Listed below are 11 silicon vacancies with their outward shift of the neighbours and maximum shift of a host atom. These are calculated values, obtained with Tersoff in LAMMPS.

```
crystal  crystal structure                                                                             defect  mean outward shift of neighbours (Å)  max. shift of a host atom (Å)
SiGe6                 R-3m                                                       Si vacancy, cell of 55 atoms                                  -0.6                          2.454
SiGe2                   Pm                                         Si vacancy (site 4 of 4), cell of 23 atoms                                  -0.2                          0.540
Si9C                   R3m                                         Si vacancy (site 3 of 9), cell of 39 atoms                                   0.0                          0.076
SiC                   Amm2  Si vacancy (next to 3 C), +3% biaxial strain in the (001) plane, cell of 31 atoms                                   0.1                          0.108
Si3Ge5                P3m1                                         Si vacancy (site 1 of 3), cell of 31 atoms                                   0.1                          0.118
Si7Ge                  R3m                                         Si vacancy (site 1 of 7), cell of 31 atoms                                   0.1                          0.230
SiGe3                   Cm                                         Si vacancy (site 3 of 3), cell of 35 atoms                                   0.2                          0.211
SiGe5                P-3m1                                                       Si vacancy, cell of 35 atoms                                   0.2                          0.189
Si4Ge                 C2/m                                         Si vacancy (site 2 of 4), cell of 29 atoms                                   0.2                          0.248
Si15Ge                Amm2                                         Si vacancy (site 4 of 8), cell of 31 atoms                                   0.2                          0.213
Si11Ge                  Cm                                       Si vacancy (site 11 of 11), cell of 35 atoms                                   0.2                          0.239
```

The largest maximum shift of a host atom belongs to the Si vacancy in SiGe6 (2.454 Å), and the smallest maximum shift of a host atom to the Si vacancy in Si9C (0.076 Å). As far as this table shows, the outward shift of the neighbours gives no clear indication of the maximum shift of a host atom.